The following table contains the band gaps of 6 crystals that contain tin. None of the values are measured. They were obtained from calculations with HSE03 in the unnamed plane-wave code. All structures had already been relaxed with PBEsol. The calculations here used those structures. The mean atomic mass comes straight from the formula. It is not an output of the calculations.

```
crystal,structure,band gap (eV),mean atomic mass (u)
SnPb3Se4,Pm-3m,0.00,132
CaSn3Se4,Pm-3m,0.00,89
Sr5CaGeSnO2,Amm2,0.00,70
TiSnPb2O6,Fm-3m,3.96,68
BaCaSn2O6,P4/mmm,2.80,51
Mg2SiSnO6,R3,5.08,29
```

Compare two groups. Group one: the 3 crystals that contain calcium, with a mean band gap of 0.93 eV. Group two: the rest, with 3.01 eV. The band gap and the mean atomic mass tend to move in opposite directions in this table. A crystal with a larger band gap will most often have a lower mean atomic mass. A few may break the pattern. Here is a case that breaks the rule. TiSnPb2O6 has a band gap of 3.96 eV, BaCaSn2O6 one of 2.80 eV. So the band gap is larger for TiSnPb2O6. Its mean atomic mass is 68 u, though, and that is higher than 51 u for BaCaSn2O6.